### A comparison of ionisation energy, electron affinity and mean nearest-neighbour distance for films with (10-10) faces

The 16 films with (10-10) faces in the table below are compared by their ionisation energy, electron affinity and mean nearest-neighbour distance, which were computed with GPAW at the PBE level.

| crystal | crystal structure | film | ionisation energy (eV) | electron affinity (eV) | mean nearest-neighbour distance (Å) |
|---|---|---|---|---|---|
| Hg2SeS(10-10) | P6_3mc | 11.3 Å | 5.43 | 5.1 | 2.56 |
| Ge2TeS(10-10) | – | 7 Å, S at the surface | 4.88 | 4.7 | 2.70 |
| GaInBiI(10-10) | P6_3mc | 13.2 Å | 4.81 | 4.5 | 2.96 |
| CdS(10-10) | P6_3mc | 7.3 Å | 5.84 | 4.5 | 2.46 |
| BP(10-10) | wurtzite | 13.8 Å | 4.96 | 4.5 | 1.93 |
| AlAuO2(10-10) | P6_3/mmc | 5.1 Å | 4.79 | 4.5 | 1.92 |
| HgSe(10-10) | P3_221 | 4.9 Å | 5.27 | 4.4 | 2.66 |
| GaAs(10-10) | wurtzite | 14.1 Å | 4.89 | 4.2 | 2.47 |
| PbS(10-10) | P6_3mc | 7.1 Å | 5.04 | 4.1 | 2.77 |
| Sn2PbS3(10-10) | P-3m1 | 14.5 Å | 4.80 | 4.1 | 2.70 |
| GaSb(10-10) | wurtzite | 3.8 Å | 4.95 | 3.8 | 2.66 |
| InSb(10-10) | wurtzite | 4.0 Å | 4.84 | 3.8 | 2.84 |
| ZnPbSeS(10-10) | P6_3mc | 6.8 Å | 5.40 | 3.4 | 2.51 |
| MgTe(10-10) | wurtzite | 8.0 Å | 5.84 | 3.3 | 2.74 |
| CaMgS2(10-10) | R-3m | 6.7 Å | 5.09 | 3.3 | 2.51 |
| Sc2AlN3(10-10) | P-3m1 | 10.8 Å | 3.95 | 3.0 | 2.04 |

Comparing the ionisation energy with the electron affinity, no clear relation between the two can be seen for these crystals. With an ionisation energy of 5.43 eV, Hg2SeS(10-10) is very close to ZnPbSeS(10-10) at 5.40 eV, yet the electron affinity of Hg2SeS(10-10) is 5.1 eV compared with 3.4 eV for ZnPbSeS(10-10).